### Crystals of four elements compared by Young's modulus and elastic constant C12

Below are 9 crystals of four elements with their Young's modulus and elastic constant C12, all computed with PBE using VASP 6.6.1.

<table>
<tr><th>crystal</th><th>Young's modulus (GPa)</th><th>C12 (GPa)</th></tr>
<tr><td>TaNbCN (P3m1)</td><td>418.08</td><td>185.52</td></tr>
<tr><td>AlNiAgRu (F-43m)</td><td>112.03</td><td>155.79</td></tr>
<tr><td>Ba2ZrNbO6 (P4/mmm)</td><td>226.61</td><td>84.47</td></tr>
<tr><td>Zr4Co4Sb3P (P-43m)</td><td>196.35</td><td>75.97</td></tr>
<tr><td>Sc3CuTe2S3 (P-62m)</td><td>11.91</td><td>47.90</td></tr>
<tr><td>Zn2BeSeS2 (P3m1)</td><td>89.19</td><td>46.23</td></tr>
<tr><td>Na2LiAlF6 (Fm-3m)</td><td>84.25</td><td>39.67</td></tr>
<tr><td>BaLiPdH3 (P6_3/mmc)</td><td>43.66</td><td>36.23</td></tr>
<tr><td>CsBaBr2Cl (P4/mmm)</td><td>16.68</td><td>4.26</td></tr>
</table>

The highest Young's modulus belongs to TaNbCN, at 418.08 GPa, and the lowest Young's modulus to Sc3CuTe2S3, at 11.91 GPa. A higher Young's modulus generally goes with a higher elastic constant C12 here, though not in every case. An exception: Na2LiAlF6 has a higher Young's modulus than Sc3CuTe2S3 (84.25 GPa against 11.91 GPa), yet its elastic constant C12 is lower (39.67 GPa against 47.90 GPa).